### A survey of minimum optical phonon frequency, volume per atom, effective electron mass and electronic permittivity in crystals that contain phosphorus

The following table gathers calculated values of the minimum optical phonon frequency, volume per atom, effective electron mass and electronic permittivity for 13 crystals that contain phosphorus. All of them come from PBE calculations carried out in VASP.

```
crystal            min. optical phonon at Γ (cm⁻¹)  volume per atom (Å³)  electron mass (mₑ)  electronic relative permittivity
B2PN (R3m)                                     297                   8.9                 0.4                              7.78
Al2AsP (Pm)                                     72                  22.1                 0.3                              8.80
SrMg2P2 (P-3m1)                                123                  23.4                 0.4                              7.78
Al3AsP2 (Pmm2)                                  76                  21.7                 0.3                              8.58
NbPO5 (P4/nmm)                                  56                  12.6                 1.7                              3.98
Al4AsP3 (P-4m2)                                 96                  21.5                 0.3                              8.48
B6P (R-3m)                                     329                   8.8                 0.4                              7.54
MgSiP2 (I-42d)                                 122                  21.2                 0.4                              8.59
LiCdPO4 (I-4)                                  132                  13.8                 0.6                              2.78
BaCaYPO6 (F-43m)                               −56                  12.6                 0.9                              4.28
La2MgP2Te (P-6m2)                               33                  34.4                 0.8                              8.29
Al3PN2 (Cmc2_1)                                170                  13.2                 0.4                              6.72
PH4F (P6_3mc)                                   39                  16.2                 0.5                              2.08
```

On the whole, the effective electron mass is smaller in crystals whose electronic permittivity is higher, although not in every case. Compare La2MgP2Te with Al3PN2. Although La2MgP2Te has the higher electronic permittivity (8.29 versus 6.72), its effective electron mass of 0.8 mₑ is larger than that of Al3PN2, which is 0.4 mₑ. The 3 crystals that contain oxygen have a mean electronic permittivity of 3.68, the others one of 7.46. Of the crystals in the table, Al2AsP has the highest electronic permittivity, at 8.80, and PH4F the lowest, at 2.08.

One should expect the volumes from PBE to be slightly larger than measured ones. The densities are then slightly too low. In phonon tables of this kind, a negative frequency should be read as an imaginary one, which tells us that the structure is not stable in this form.